# Calculated elastic constant C11, bulk modulus and mean nearest-neighbour distance for crystals that contain gallium

The table lists the elastic constant C11, bulk modulus and mean nearest-neighbour distance of 14 crystals that contain gallium, all calculated with PET-OMAD-S in UPET.

| crystal | structure | C11 (GPa) | bulk modulus (GPa) | mean nearest-neighbour distance (Å) |
|---|---|---|---|---|
| Al3GaPN3 | P3m1 | 233.00 | 147 | 1.9632 |
| GaInO3 | R3c | 317.60 | 171 | 1.9791 |
| Al4Ga2As3N3 | P3m1 | 125.19 | 97 | 2.0838 |
| Mg2VGaP4 | I-4 | 89.35 | 68 | 2.3397 |
| AlGa2InP4 | I-42m | 108.24 | 76 | 2.3842 |
| AlGaIn2P4 | P3m1 | 119.20 | 72 | 2.4102 |
| Ga6SbAs4P | R3 | 114.95 | 62 | 2.4290 |
| Ga5SbAs4 | I-4m2 | 112.30 | 59 | 2.4790 |
| AlGaNi2 | Heusler | 168.25 | 156 | 2.4827 |
| Ga2In5SbAs6 | R3m | 87.31 | 52 | 2.5797 |
| GaPt3 | I4/mcm | 325.77 | 222 | 2.6123 |
| Al3GaSb4 | P-4m2 | 91.17 | 47 | 2.6589 |
| AlGaIn2Sb4 | P-42m | 63.74 | 44 | 2.7067 |
| Sr6GaAs5 | P6_3/mcm | 58.41 | 30 | 2.8283 |

- Looking at elastic constant C11, the range runs from 58.41 GPa for Sr6GaAs5 up to 325.77 GPa for GaPt3.
- As the bulk modulus goes up, the elastic constant C11 mostly goes up with it.
- The trend fails for Mg2VGaP4 and Ga5SbAs4. Mg2VGaP4 leads in bulk modulus, 68 GPa to 59 GPa, and yet its elastic constant C11 of 89.35 GPa is lower than the 112.30 GPa of Ga5SbAs4.